This table contains 10 films that contain mercury. Their minimum direct gap, surface energy, mean nearest-neighbour distance and ionisation energy were computed with PBE in Quantum ESPRESSO 7.5.

```
crystal             crystal structure   film  minimum direct gap (eV)  surface energy (J/m²)  mean nearest-neighbour distance (Å)  ionisation energy (eV)
Cs2HgO2(110)                   I4/mmm  9.6 Å                      2.1                  0.106                               2.3388                   3.634
ZnHgBiBr(11-20)                  P3m1  9.4 Å                      0.5                  0.050                               2.6930                   4.659
Na2HgO2(110)                   I4/mmm  7.4 Å                      2.0                  0.217                               2.1294                   4.784
ZnCd2Hg2Te5(11-20)                R3m  6.9 Å                      1.1                  0.172                               2.7703                   5.140
ZnCdHgTe3(010)                     Cm  9.2 Å                      1.1                  0.164                               2.7078                   5.160
Hg5Te2Se2S(11-20)                 R3m  4.5 Å                      1.2                  0.057                               2.6298                   5.303
ZnHg2Se2S(010)                     Cm  8.5 Å                      0.9                  0.166                               2.4361                   5.584
HgCdSe2(11-20)                   P3m1  4.4 Å                      1.7                  0.139                               2.5959                   5.720
Cd5HgS6(010)                       Cm  6.3 Å                      1.5                  0.370                               2.5125                   5.781
Zn2CdHgS4(11-20)                 P3m1  4.0 Å                      2.1                  0.194                               2.3460                   6.025
```

In most cases, the minimum direct gap is smaller where the mean nearest-neighbour distance is larger. One departure is seen for Hg5Te2Se2S(11-20), whose mean nearest-neighbour distance of 2.6298 Å is larger than the 2.4361 Å of ZnHg2Se2S(010), while its minimum direct gap of 1.2 eV is larger than the 0.9 eV of ZnHg2Se2S(010).